## Calculated density, band gap and mean nearest-neighbour distance of crystals of three elements

Below are the density, band gap and mean nearest-neighbour distance of 14 crystals of three elements. These were computed, not measured. We used revPBE+D3(BJ) as run in SIESTA. The mean atomic mass in the table followed directly from each formula.

| crystal | structure | density (g/cm³) | mean atomic mass (u) | band gap (eV) | mean nearest-neighbour distance (Å) |
|---|---|---|---|---|---|
| H4NF | P6_3mc | 1.004 | 6.2 | 6.5 | 1.162 |
| Mg3CdS4 | P-43m | 2.851 | 39.2 | 3.1 | 2.446 |
| ZnAl2S4 | spinel | 3.316 | 35.4 | 2.6 | 2.346 |
| CsCdCl3 | cubic perovskite | 3.896 | 70.3 | 1.9 | 2.876 |
| Al2InAs3 | P3m1 | 4.430 | 65.6 | 1.1 | 2.479 |
| Na3Ag2F5 | R-3m | 4.602 | 38.0 | 1.8 | 2.353 |
| Al3InO6 | R3 | 5.091 | 29.2 | 3.5 | 1.900 |
| In2AsP | P-4m2 | 5.150 | 83.9 | 0.3 | 2.585 |
| GaInAs2 | R3m | 5.337 | 83.6 | 0.0 | 2.520 |
| GaAgSe2 | I-42d | 5.522 | 83.9 | 0.5 | 2.497 |
| GaInSb2 | R3m | 5.542 | 107.0 | 0.0 | 2.710 |
| ZnGeN2 | Pna2_1 | 5.972 | 41.5 | 2.0 | 1.914 |
| AlIn2N3 | Cmc2_1 | 6.002 | 49.8 | 1.1 | 1.986 |
| ZnPb3O4 | P4mm | 8.641 | 93.9 | 1.4 | 2.252 |

We saw a tendency in the table. Where the mean atomic mass was higher, the mean nearest-neighbour distance was mostly larger too. An exception appeared with ZnPb3O4. Its mean atomic mass of 93.9 u exceeded the 70.3 u of CsCdCl3. Its mean nearest-neighbour distance of 2.252 Å was nonetheless smaller than that of CsCdCl3, which was 2.876 Å. CsCdCl3 had the largest mean nearest-neighbour distance in the table, 2.876 Å. H4NF had the smallest, 1.162 Å.

revPBE+D3(BJ) tends to give band gaps that are smaller than measured.